The table below lists the degree of spin polarisation near the Fermi level and Fermi velocity of 18 crystals that contain sulfur, calculated with PBEsol in VASP.

| crystal | degree of spin polarisation (%) | mean Fermi velocity (×10⁵ m/s) |
|---|---|---|
| MnWSeS (P3m1) | 1.3 | 3.595 |
| MnZnSeS (R3m) | 8.0 | 3.116 |
| Mn2SeS (R-3m) | 20.7 | 4.430 |
| MnFeSO (R3m) | 35.1 | 2.681 |
| CrPbTeS (R3m) | 36.6 | 4.968 |
| LiMnSO (P3m1) | 38.8 | 2.624 |
| CrNiTeS (P3m1) | 40.8 | 3.053 |
| MnCoS2 (R-3m) | 46.0 | 3.215 |
| MnS (wurtzite) | 48.9 | 1.772 |
| CdFeSO (R3m) | 54.1 | 1.889 |
| FeCoS2 (R-3m) | 58.7 | 1.910 |
| MnCrTeS (P3m1) | 63.0 | 2.651 |
| GdS (zinc blende) | 73.6 | 1.323 |
| CrCuS2 (R3m) | 90.8 | 3.373 |
| NaVS2 (P-3m1) | 98.0 | 0.863 |
| NaVS2 (R3m) | 98.8 | 0.839 |
| NaVS2 (R-3m) | 99.1 | 0.822 |
| KVSO (Pmm2) | 99.9 | 2.451 |

In most cases, the crystals with the higher Fermi velocity showed the lower degree of spin polarisation near the Fermi level. An exception to this was found in CrCuS2 compared with LiMnSO: 3.373 ×10⁵ m/s against 2.624 ×10⁵ m/s for the Fermi velocity, which is higher for CrCuS2, but 90.8 % against 38.8 % for the degree of spin polarisation near the Fermi level, which is higher for CrCuS2. The trend also failed for KVSO and GdS. Although KVSO had a higher Fermi velocity than GdS (2.451 ×10⁵ m/s vs. 1.323 ×10⁵ m/s), the degree of spin polarisation near the Fermi level of KVSO (99.9 %) was higher than that of GdS (73.6 %). Averaged over the 3 crystals that contain selenium, the degree of spin polarisation near the Fermi level was 10.0 %. For the remaining crystals the mean was 65.5 %.